### Density of states near the Fermi level, surface energy, work function and mean nearest-neighbour distance of films with (010) faces that contain nitrogen: calculated values

I calculated the density of states near the Fermi level, surface energy, work function and mean nearest-neighbour distance of 7 films with (010) faces that contain nitrogen with PBEsol, using VASP, and the values are collected below.

```
crystal        crystal structure   film  DOS within 0.2 eV of the Fermi level (states/eV per atom)  surface energy (J/m²)  work function (eV)  mean nearest-neighbour distance (Å)
Zr4CN3(010)                 C2/m  6.5 Å                                                       0.47                  3.085                3.15                                2.155
Zr2HfCN2(010)               Imm2  9.1 Å                                                       0.22                  1.662                2.55                                2.194
ZrHfTiN3(010)               Imm2  8.9 Å                                                       0.45                  1.617                2.40                                2.127
B2AsN(010)                  C2/m  4.0 Å                                                       0.20                  1.450                4.75                                1.541
Ti2Mo2CN(010)               Imm2  4.2 Å                                                       0.80                  2.168                3.85                                2.036
ZrHfN2(010)                 C2/m  6.3 Å                                                       0.64                  2.794                3.86                                2.128
HfTiN2(010)                 Pmmn  6.6 Å                                                       0.36                  1.580                2.54                                2.108
```

At the top of the range in density of states near the Fermi level is Ti2Mo2CN(010) with 0.80 states/eV per atom, at the bottom B2AsN(010) with 0.20 states/eV per atom. Most crystals with a higher density of states near the Fermi level also have a higher surface energy. Compared with Zr4CN3(010), Ti2Mo2CN(010) has a higher density of states near the Fermi level (0.80 states/eV per atom against 0.47 states/eV per atom) and still a surface energy that is lower (2.168 J/m² against 3.085 J/m²).